### Table of band gap and mean nearest-neighbour distance for crystals of space group Cm

The table below gives the band gap and mean nearest-neighbour distance of 12 crystals of space group Cm, calculated with PBE in VASP 6.6.1. The mean atomic mass in the table is not a calculated result. It follows directly from the chemical formula.

| crystal | band gap (eV) | mean atomic mass (u) | mean nearest-neighbour distance (Å) |
|---|---|---|---|
| Y2HfSiO7 | 4.69 | 45.1 | 1.863 |
| Al5GaN6 | 3.57 | 24.1 | 1.905 |
| HfSiN2O | 3.17 | 50.1 | 1.779 |
| AlGa4N5 | 1.96 | 37.6 | 1.941 |
| Mg5Cd3Se3S5 | 1.84 | 53.5 | 2.510 |
| V2O5 | 1.43 | 26.0 | 1.736 |
| ScGa2As3 | 0.53 | 68.2 | 2.518 |
| Ge2BiSbTe4Se | 0.16 | 118.4 | 2.810 |
| GaIn5SbAs4P | 0.00 | 91.4 | 2.612 |
| SnC | 0.00 | 65.4 | 1.976 |
| Zr2Zn5Pd5 | 0.00 | 86.8 | 2.624 |
| Al8Ge3C3 | 0.00 | 33.6 | 2.168 |

A larger mean nearest-neighbour distance usually goes with a higher mean atomic mass in this table. This is a tendency, and it has exceptions. Al8Ge3C3 and HfSiN2O run against this: Al8Ge3C3 has the larger mean nearest-neighbour distance (2.168 Å against 1.779 Å), yet its mean atomic mass is lower (33.6 u against 50.1 u).